**Point defects in crystals that contain aluminium: density of states near the Fermi level and change in volume per atom**

For this exercise I calculated the density of states near the Fermi level and change in volume per atom of 13 point defects in crystals that contain aluminium with r2SCAN, running VASP 6.6.1, and collected the results in the table below.

```
crystal     crystal structure                      defect  DOS within 0.4 eV of the Fermi level (states/eV per atom)  change in volume (%)
Ta3Al5                 P4/mmm                       5% Si                                                      0.400                -0.312
Al5Mo                  P6_322   W-doped, cell of 36 atoms                                                      0.181                -0.032
Nb2AlC                   R-3m   P-doped, cell of 28 atoms                                                      0.584                 2.954
TiAlCu2               Heusler                       25% V                                                      0.439                -0.462
ZrHf2Al                  Pmm2  Sc-doped, cell of 32 atoms                                                      0.881                 0.237
TiAl3                  I4/mmm                    4.17% Hg                                                      0.392                 1.128
Hf2Ti2AlN3           P6_3/mmc                    5.56% As                                                      0.279                 2.896
Al3NiCu                 P-3m1  Li-doped, cell of 30 atoms                                                      0.191                 0.534
Ti3AlC                  Pm-3m                      25% Pb                                                      0.757                 1.662
Al12W                    Im-3  In-doped, cell of 26 atoms                                                      0.310                 1.829
NbAl3                  I4/mmm  Hg-doped, cell of 36 atoms                                                      0.209                 1.060
AlCu                     C2/m                      20% Hg                                                      0.228                 5.340
Zr2HfAlC4                Pmmm                    12.5% Nb                                                      0.316                -1.290
```

The density of states near the Fermi level ranges from 0.181 states/eV per atom for W-doped Al5Mo up to 0.881 states/eV per atom for Sc-doped ZrHf2Al. I find no clear connection between density of states near the Fermi level and change in volume per atom among these crystals. Among the 3 crystals that contain carbon, the density of states near the Fermi level averages 0.552 states/eV per atom. The remaining crystals average 0.351 states/eV per atom.